The outward shift of the neighbours and maximum shift of a host atom shown here were calculated for 10 point defects in crystals that contain silicon with VASP 6.6.1 at the PBE level.

| crystal | crystal structure | defect | mean outward shift of neighbours (Å) | max. shift of a host atom (Å) |
|---|---|---|---|---|
| HfSi | Pnma | Si vacancy, cell of 31 atoms | -0.03 | 0.11 |
| CrSi2 | P6_222 | Si vacancy, cell of 26 atoms | -0.05 | 0.20 |
| TiSiN2O | Cc | N vacancy (next to 2 Si and 1 Ti), cell of 29 atoms | -0.11 | 0.18 |
| Si3Ge3N8 | P-6 | N vacancy (next to 2 Ge and 1 Si), cell of 27 atoms | 0.13 | 0.81 |
| Si3GeO8 | Cmmm | O vacancy (site 1 of 3), cell of 23 atoms | -0.06 | 0.44 |
| VNiSi | half-Heusler | V vacancy, cell of 23 atoms | 0.07 | 0.07 |
| SnGeSiC | P-4m2 | Sn-on-Si antisite, cell of 32 atoms | 0.21 | 0.28 |
| Si5GeN8 | I-4 | Ge-on-Si antisite (site 2 of 2), cell of 28 atoms | 0.09 | 0.10 |
| Si3Sn | R3 | Sn vacancy (site 3 of 3), cell of 23 atoms | -0.60 | 1.99 |
| Si4GeC3 | I-42m | C-on-Si antisite, cell of 32 atoms | -0.24 | 0.24 |

The table shows no clear relation between outward shift of the neighbours and maximum shift of a host atom. The outward shift of the neighbours ranges from -0.60 Å for the Sn vacancy in Si3Sn to 0.21 Å for the Sn-on-Si antisite in SnGeSiC.